Calculated Young's modulus and elastic constant C33 of crystals of space group P-3m1

For 11 crystals of space group P-3m1, we calculated Young's modulus and elastic constant C33 with PET-OMat-S+D3(BJ) in UPET. The results are in the table.

```
crystal	Young's modulus (GPa)	C33 (GPa)
Y2O3	128.32	166.6
Mg3As2	72.12	88.3
Mg3Bi2	40.20	74.7
Pt2SnS6	83.26	34.3
Mg3P2	86.26	106.2
Ga2TeSe	42.71	37.6
Bi3Te2Se	46.37	48.6
Mg3Sb2	51.04	77.1
Bi3TeSe2	39.20	45.2
GeSn3Se6S2	36.53	17.3
In2Se2S	47.96	48.3
```

Where the Young's modulus is higher, the elastic constant C33 is usually higher too. Pt2SnS6 and Mg3Bi2 break the trend. With 83.26 GPa, the Young's modulus of Pt2SnS6 is higher than the 40.20 GPa of Mg3Bi2. The elastic constant C33 of Pt2SnS6 is lower, though: 34.3 GPa against 74.7 GPa.

The 5 crystals that contain selenium have a mean Young's modulus of 42.55 GPa. For the others, the mean is 76.87 GPa. In Young's modulus, GeSn3Se6S2 sits at the bottom with 36.53 GPa. Y2O3 sits at the top with 128.32 GPa. The Young's modulus goes down with each step down the group. The values are Mg3P2 86.26 GPa, Mg3As2 72.12 GPa, Mg3Sb2 51.04 GPa, Mg3Bi2 40.20 GPa.